The table below lists the mean nearest-neighbour distance and surface energy of 7 films with (11-20) faces that contain silver, calculated with PBEsol in the unnamed plane-wave code.

| crystal | crystal structure | film | mean nearest-neighbour distance (Å) | surface energy (J/m²) |
|---|---|---|---|---|
| CoAgO2(11-20) | P6_3/mmc | 5.7 Å | 1.891 | 1.5 |
| Ag6TeO6(11-20) | R-3 | 5.1 Å | 2.044 | 0.5 |
| Cu4Ag3Pt(11-20) | R3m | 4.1 Å | 2.536 | 1.6 |
| CuAgI2(11-20) | P3m1 | 6.5 Å | 2.582 | 0.1 |
| Li4InAg2Bi(11-20) | R3m | 4.6 Å | 2.723 | 0.7 |
| Ag(11-20) | P6_3/mmc | 7.2 Å | 2.780 | 1.2 |
| ThAg2(11-20) | P6/mmm | 12.0 Å | 2.913 | 1.5 |

The data showed no consistent trend between the mean nearest-neighbour distance and the surface energy. Of all entries, ThAg2(11-20) had the largest mean nearest-neighbour distance (2.913 Å) and CoAgO2(11-20) the smallest (1.891 Å).